### Computed band gap, net spin moment per atom and mean nearest-neighbour distance for crystals that contain sodium

The band gap, net spin moment per atom and mean nearest-neighbour distance of 8 crystals that contain sodium are listed in the table below. All values were calculated at the PBEsol level with Quantum ESPRESSO.

\begin{tabular}{lrrr}
\hline
crystal & band gap (eV) & net moment per atom (μB) & mean nearest-neighbour distance (Å) \\
\hline
K4Na2MnCl8 (I4/mmm) & 2.47 & 0.33 & 2.7803 \\
Na6MnCl8 (Fm-3m) & 2.40 & 0.33 & 2.6656 \\
NaCrSe2 (R-3m) & 0.70 & 0.75 & 2.6372 \\
Na4IrRuO6 (C2) & 0.18 & 0.25 & 2.1036 \\
NaV2O4 (spinel) & 0.00 & 0.42 & 1.9975 \\
Na2TaMn3O8 (R-3m) & 0.00 & 0.86 & 2.0134 \\
NaFeO2 (C2/m) & 0.00 & 0.00 & 2.1023 \\
Na2CuO2 (P-3m1) & 0.00 & 0.20 & 2.1963 \\
\hline
\end{tabular}

The largest mean nearest-neighbour distance in the table is found for K4Na2MnCl8 (2.7803 Å), and the smallest for NaV2O4 (1.9975 Å). Crystals with a larger band gap tend to have a larger mean nearest-neighbour distance as well. This tendency does not hold for Na4IrRuO6 and Na2CuO2. Although Na4IrRuO6 has the larger band gap of the two (0.18 eV against 0.00 eV), its mean nearest-neighbour distance, 2.1036 Å, is smaller than that of Na2CuO2, 2.1963 Å.